## Crystals that contain copper and their density of states near the Fermi level and density

Calculations with PBEsol in VASP provided the density of states near the Fermi level and density for the 9 crystals that contain copper in the following table. Mean atomic masses were obtained from the formulas, not from the calculations.

```
crystal   structure  DOS within 0.2 eV of the Fermi level (states/eV per atom)  density (g/cm³)  mean atomic mass (u)
Co3Cu4         R-3m                                                      0.932             9.35                 61.57
CuAgSn         I4mm                                                      0.283             9.30                 96.71
AlCuIN          R3m                                                      0.363             5.36                 57.86
NiCu4Ag2       I4mm                                                      0.357             9.85                 75.52
GaCuSe2    I4_1/amd                                                      0.402             6.80                 72.80
TaAlCu         Imma                                                      0.523            10.60                 90.49
In2CoCu      P4/mmm                                                      0.399             9.45                 88.03
CdCu3S4        Amm2                                                      0.788             4.65                 53.91
Cu3BiP        P-6m2                                                      0.506             7.40                 86.12
```

There is a tendency for the mean atomic mass to be higher where the density is higher. Compared with CuAgSn, NiCu4Ag2 has the higher density (9.85 g/cm³ against 9.30 g/cm³), but its mean atomic mass, 75.52 u, is lower than the 96.71 u of CuAgSn. Density is mean atomic mass over volume per atom. The atoms of CuAgSn are heavier than those of NiCu4Ag2, but at 17.3 Å³ against 12.7 Å³ they also occupy more space, so CuAgSn is less dense. In the data for Co3Cu4 and Cu3BiP, too, the tendency does not hold. The density is higher for Co3Cu4 (9.35 g/cm³) than for Cu3BiP (7.40 g/cm³), yet the mean atomic mass of Co3Cu4 is lower, with 61.57 u against 86.12 u. Although its atoms are heavier, Cu3BiP is the less dense of the two because they take up more room, 19.3 Å³ per atom against 10.9 Å³ for Co3Cu4. For density, the extremes are TaAlCu with 10.60 g/cm³ and CdCu3S4 with 4.65 g/cm³. Although the density of Co3Cu4 (9.35 g/cm³) is close to that of CuAgSn (9.30 g/cm³), their mean atomic mass differs clearly, at 61.57 u and 96.71 u.